Below are volume per atom, degree of spin polarisation near the Fermi level and Fermi velocity of 7 crystals that contain silicon. All values were calculated in VASP with AM05.

```
crystal                volume per atom (Å³)  degree of spin polarisation (%)  mean Fermi velocity (×10⁵ m/s)
CrSi (P6_3/mmc)                       16.49                            25.09                            2.10
NiMoSi (half-Heusler)                 14.07                            15.78                            2.08
VNiSi (half-Heusler)                  13.23                            75.90                            1.45
CrSi (CsCl type)                      11.43                             9.36                            3.39
Co2SiGe (P4/mmm)                      11.18                             6.04                            3.38
Fe3Si (Fm-3m)                         10.54                             2.88                            2.33
Fe2CoSi (F-43m)                       10.53                            36.76                            3.78
```

As the volume per atom rises, the Fermi velocity mostly falls. CrSi (P6_3/mmc) is an exception: its volume per atom is larger than that of VNiSi (16.49 Å³ against 13.23 Å³), yet its Fermi velocity is higher (2.10 ×10⁵ m/s against 1.45 ×10⁵ m/s). Of all entries, Fe2CoSi has the highest Fermi velocity and VNiSi the lowest Fermi velocity, at 3.78 ×10⁵ m/s and 1.45 ×10⁵ m/s.